## The formation energy and density of crystals of space group P6_3/mmc

The formation energy and density of 11 crystals of space group P6_3/mmc are listed below. They were computed with UPET, using PET-OMat-S.

| crystal | formation energy (eV/atom) | density (g/cm³) |
|---|---|---|
| BaTiS3 | -1.66 | 3.997 |
| CsMnI3 | -1.05 | 4.409 |
| CaNi2Si | -0.54 | 4.573 |
| NbP | -0.55 | 5.244 |
| Al3Pt | -0.52 | 6.984 |
| Ti2TaC2 | -0.69 | 7.812 |
| NiTe | -0.13 | 8.303 |
| CdAg2 | 0.04 | 9.006 |
| Rh5B4 | -0.35 | 9.421 |
| Ta2AlC | -0.56 | 11.448 |
| Re2N | -0.03 | 18.338 |

- The density is highest for Re2N, with 18.338 g/cm³. It is lowest for BaTiS3, with 3.997 g/cm³.
- The table shows a link between the two properties. A higher density mostly comes with a higher formation energy.
- Ti2TaC2 and CaNi2Si go against this tendency. The density of Ti2TaC2 is higher, 7.812 g/cm³ against 4.573 g/cm³. Yet its formation energy is lower, -0.69 eV/atom against -0.54 eV/atom.
- Likewise, Ta2AlC has a higher density than Al3Pt (11.448 g/cm³ and 6.984 g/cm³). Its formation energy does not follow. It is lower, with -0.56 eV/atom for Ta2AlC and -0.52 eV/atom for Al3Pt.